## Point defects in crystals that contain magnesium compared by maximum gap near the Fermi level and maximum atomic spin moment

This entry covers 6 point defects in crystals that contain magnesium. Their maximum gap near the Fermi level and maximum atomic spin moment come from revTPSS calculations run in VASP 6.6.1. All calculations start from structures that had already been relaxed with PBEsol.

| crystal | crystal structure | defect | max. gap near the Fermi level (eV) | max. spin moment of an atom (μB) |
|---|---|---|---|---|
| MgZn2O3 | Cmc2_1 | 16.7% N | 0.996 | 0.464 |
| MgTe | wurtzite | Sb-doped, cell of 36 atoms | 2.355 | 0.234 |
| MgZn3S4 | Pm | As-doped, cell of 32 atoms | 1.963 | 0.295 |
| Mg2GeSnO6 | R3 | Ge vacancy, cell of 39 atoms | 2.588 | 0.512 |
| MgSb2O6 | P4_2/mnm | Sb vacancy, cell of 35 atoms | 0.872 | 0.636 |
| MgCr2O4 | I4_1/amd | Pt-doped, cell of 28 atoms | 0.426 | 2.752 |

Crystals with a larger maximum gap near the Fermi level mostly have a smaller maximum atomic spin moment. It does not hold for the Ge vacancy in Mg2GeSnO6 and As-doped MgZn3S4. Here the crystal with the larger maximum gap near the Fermi level, the Ge vacancy in Mg2GeSnO6 (2.588 eV against 1.963 eV), is also the one whose maximum atomic spin moment is larger (0.512 μB against 0.295 μB). Looking at the maximum atomic spin moment, Sb-doped MgTe is at the low end of the table with 0.234 μB and Pt-doped MgCr2O4 at the high end with 2.752 μB.